Using Quantum ESPRESSO with PBEsol, we calculated the Debye temperatures of 13 crystals that contain zinc. The table summarizes the values. Unlike the other columns, the mean atomic mass comes from the formula alone, not from the calculations.

```
crystal      structure  elastic Debye temperature (K)  mean atomic mass (u)
ZnCoRuGe         F-43m                         418.99                    75
ScZn2           I4/mmm                         369.18                    59
Mg3ZnTe4         P-43m                         189.59                    81
Zn2GeO4          I-42d                         387.77                    38
ZnCdTe2          P-4m2                         187.28                   108
MgZnTe2          P-4m2                         198.03                    86
TiZnN2           I-42d                         501.43                    35
MgZn5Se6          Pmm2                         264.41                    69
NaZn3       Cu3Au type                         241.43                    55
ZnO        zinc blende                         383.51                    41
ZnAg2SnS4        I-42m                         232.31                    66
CdZnS2            P3m1                         267.80                    60
ZnCdHgS3          P3m1                         219.80                    79
```

The highest Debye temperature in the table belongs to TiZnN2 (501.43 K), and the lowest belongs to ZnCdTe2 (187.28 K). In most cases, a higher Debye temperature goes together with a lower mean atomic mass. Compare ZnCoRuGe and NaZn3: the Debye temperature is higher for ZnCoRuGe (418.99 K as opposed to 241.43 K), yet the mean atomic mass of ZnCoRuGe is higher, at 75 u against 55 u. Splitting the table by whether the crystals contain tellurium gives 3 crystals with a mean Debye temperature of 191.63 K, and a mean of 328.66 K for the rest.